**Summary of formation energy, band gap, volume per atom and net spin moment per atom for crystals that contain manganese**

Calculated values of formation energy, band gap, volume per atom and net spin moment per atom are given below for 21 crystals that contain manganese. All calculations used HSE06 and were run in the unnamed plane-wave code.

| crystal | structure | formation energy (eV/atom) | band gap (eV) | volume per atom (Å³) | net moment per atom (μB) |
|---|---|---|---|---|---|
| SrMnF6 | Fm-3m | -3.114 | 5.68 | 18.688 | 0.375 |
| CaMnF6 | Fm-3m | -3.103 | 5.57 | 16.665 | 0.375 |
| CaLa2MnO6 | R-3 | -2.929 | 4.27 | 12.974 | 0.300 |
| MnNiF6 | R-3 | -2.458 | 3.77 | 12.186 | 0.625 |
| La2MnCdO6 | R-3 | -2.531 | 3.42 | 12.860 | 0.300 |
| La2MnZnO6 | R-3 | -2.661 | 3.38 | 11.751 | 0.300 |
| MnWO4 | P2/c | -2.161 | 3.08 | 11.607 | 0.833 |
| La2MnNiO6 | R-3 | -2.690 | 2.94 | 11.521 | 0.500 |
| KLiMnCl6 | P312 | -1.414 | 2.43 | 26.886 | 0.333 |
| MnCd3Te4 | P-43m | -0.633 | 1.56 | 34.627 | 0.625 |
| Mn3CdTe4 | P-43m | -0.688 | 1.49 | 33.500 | 1.875 |
| Mn2AlAgO4 | I-42m | -1.914 | 1.43 | 13.022 | 1.250 |
| MnCuAgSiTe4 | I-4 | -0.320 | 1.31 | 29.308 | 0.625 |
| Mn2GaAgTe4 | I-42m | -0.558 | 1.19 | 31.821 | 1.250 |
| MnCd4Te4Se | R3m | -0.647 | 1.08 | 33.512 | 0.500 |
| Mn4C3O | R-3m | -0.038 | 0.00 | 9.475 | 1.670 |
| MnCoAuGe | F-43m | -0.166 | 0.00 | 15.473 | 1.617 |
| MnCoPtGe | F-43m | -0.580 | 0.00 | 13.982 | 1.504 |
| Mn3CuO4 | Fmmm | -1.324 | 0.00 | 11.320 | 1.250 |
| MnAlCu2 | Heusler | -0.213 | 0.00 | 13.596 | 1.045 |
| MnCo5Pt2 | I4/mmm | -0.458 | 0.00 | 13.298 | 1.857 |

Averaged over the 3 crystals that contain cobalt, the net spin moment per atom is 1.659 μB. For the others the mean is 0.779 μB. There is a general tendency for the net spin moment per atom to be smaller where the band gap is larger. Compare Mn3CdTe4 with MnAlCu2: band gap 1.49 eV against 0.00 eV, net spin moment per atom 1.875 μB against 1.045 μB. Here the larger band gap comes with a larger net spin moment per atom, contrary to the tendency. These results say nothing about whether every crystal listed can be synthesised. Some are known only from calculation.